**Crystals of three elements: density, formation energy and volume per atom**

The table covers 10 crystals of three elements. Its columns give the density, formation energy and volume per atom, computed with PBEsol in the unnamed code.

```
crystal,structure,density (g/cm³),formation energy (eV/atom),volume per atom (Å³)
ZnCd2O3,Cmc2_1,6.472,-1.1663,14.5
NiPd2Sn4,Cm,9.157,-0.4284,19.3
Pb2TeO5,C2/m,7.466,-1.0335,17.3
BaPtSi3,I4mm,7.218,-0.7069,19.2
LaSiO,R-3m,5.152,-2.1552,19.7
Cr3Pt2W3,R32,16.278,-0.0223,14.0
CdSO4,Cmcm,4.741,-1.4321,12.2
ZrTiO4,Pmma,4.856,-3.2194,11.6
TaNi2Si2,I4/mmm,9.354,-0.5765,12.6
Lu4Se3S,Pm-3m,9.703,-1.6877,20.7
```

The density ranges from 4.741 g/cm³ for CdSO4 to 16.278 g/cm³ for Cr3Pt2W3. Crystals with a higher formation energy tend to have a higher density as well. The rule is not strict.

BaPtSi3 is an exception. Its formation energy is higher than that of Lu4Se3S (-0.7069 eV/atom against -1.6877 eV/atom). Yet its density is lower: 7.218 g/cm³ against 9.703 g/cm³. 5 crystals in the table contain oxygen. Their mean density is 5.737 g/cm³. The rest average 10.342 g/cm³.